## Band gap, ionisation energy and electron affinity computed for films with (10-10) faces

The table lists band gap, ionisation energy and electron affinity for 7 films with (10-10) faces, calculated with LDA in Quantum ESPRESSO. The structures used here were relaxed with PBEsol in advance.

| crystal | crystal structure | film | band gap (eV) | ionisation energy (eV) | electron affinity (eV) |
|---|---|---|---|---|---|
| Ga3As2P(10-10) | – | 10 Å, P at the surface | 1.000 | 5.401 | 4.40 |
| SiC(10-10) | wurtzite | 5.3 Å, H-capped | 3.287 | 5.235 | 1.95 |
| GaAs(10-10) | – | 10 Å, As at the surface | 0.877 | 5.125 | 4.25 |
| BaP2C(10-10) | R-3m | 9.0 Å | 0.834 | 4.668 | 3.83 |
| BaZnO2(10-10) | P3_121 | 17.0 Å | 1.963 | 4.536 | 2.57 |
| Ga3SbAs2(10-10) | – | 10 Å, Sb at the surface | 0.161 | 4.343 | 4.18 |
| Ca2HN(10-10) | P-3m1 | 12.0 Å | 0.712 | 2.300 | 1.59 |

- Of all entries, Ga3As2P(10-10) has the highest ionisation energy and Ca2HN(10-10) the lowest ionisation energy, at 5.401 eV and 2.300 eV.
- Where the ionisation energy is higher, the band gap is mostly larger as well.
- Compared with BaZnO2(10-10), GaAs(10-10) has the higher ionisation energy (5.125 eV against 4.536 eV), yet its band gap of 0.877 eV is smaller than the 1.963 eV of BaZnO2(10-10).